# Minimum direct gap, electronic permittivity and birefringence of crystals of space group I-42m

We calculated the minimum direct gap, electronic permittivity and birefringence of 9 crystals of space group I-42m with PBEsol. The calculations were run in the unnamed plane-wave code. The results are in the table.

| crystal | minimum direct gap (eV) | electronic relative permittivity | birefringence, extraordinary less ordinary index |
|---|---|---|---|
| ZnGa2SiN4 | 2.50 | 5.6 | -0.012 |
| Na3VO4 | 4.09 | 2.7 | -0.003 |
| ZnGa2GeN4 | 1.63 | 6.1 | 0.009 |
| K3TaO8 | 3.44 | 2.7 | 0.011 |
| KHf2BiO6 | 2.47 | 5.9 | 0.021 |
| BaZr2SnO6 | 2.64 | 6.2 | 0.029 |
| LiMg2InS4 | 2.65 | 4.6 | 0.031 |
| Na3NbO8 | 2.75 | 2.9 | 0.036 |
| MgCu2SiS4 | 1.64 | 6.9 | 0.088 |

- Na3VO4 has the largest minimum direct gap in the table, at 4.09 eV. ZnGa2GeN4 has the smallest minimum direct gap, at 1.63 eV.
- Crystals with a higher electronic permittivity mostly have a smaller minimum direct gap. This is a trend, not a strict rule.
- Compare BaZr2SnO6 with KHf2BiO6. The electronic permittivity is higher for BaZr2SnO6 (6.2) than for KHf2BiO6 (5.9). But the minimum direct gap of BaZr2SnO6 (2.64 eV) is larger than that of KHf2BiO6 (2.47 eV).
- For electronic permittivity, ZnGa2GeN4 and BaZr2SnO6 are almost equal (6.1 and 6.2). For minimum direct gap, they are clearly apart (1.63 eV and 2.64 eV).
- The mean minimum direct gap is 3.08 eV for the 5 crystals that contain oxygen. It is 2.10 eV for the other crystals.